Maximum atomic spin moment and change in volume per atom of point defects in crystals that contain lithium

Calculations with PBEsol in Quantum ESPRESSO yielded the maximum atomic spin moment and change in volume per atom of 8 point defects in crystals that contain lithium, which are listed below.

```
crystal	crystal structure	defect	max. spin moment of an atom (μB)	change in volume (%)
Li2MnN2	P-3m1	O-doped, cell of 45 atoms	2.4	-0.294
Li4CrMoO8	Amm2	Mg-doped, cell of 28 atoms	0.6	1.349
LiCl	R-3m	6.25% S, +1% biaxial strain in the (111) plane	0.5	-0.917
Li2Ti6O13	C2/m	3.85% N	0.4	0.522
RbLiSe	P4/nmm	Pt-doped, cell of 24 atoms	0.4	-0.275
LiCuBr2	Pmn2_1	12.5% Cd	0.2	4.003
LiCSN	P6_3mc	12.5% O	0.2	-0.717
LiFeAs	P4/nmm	25% Ga	0.0	-0.505
```

We find no systematic dependence of the change in volume per atom on the maximum atomic spin moment among these crystals. Of all entries, LiCuBr2 with 12.5% Cd shows the largest change in volume per atom, 4.003 %, and LiCl with 6.25% S the smallest, -0.917 %.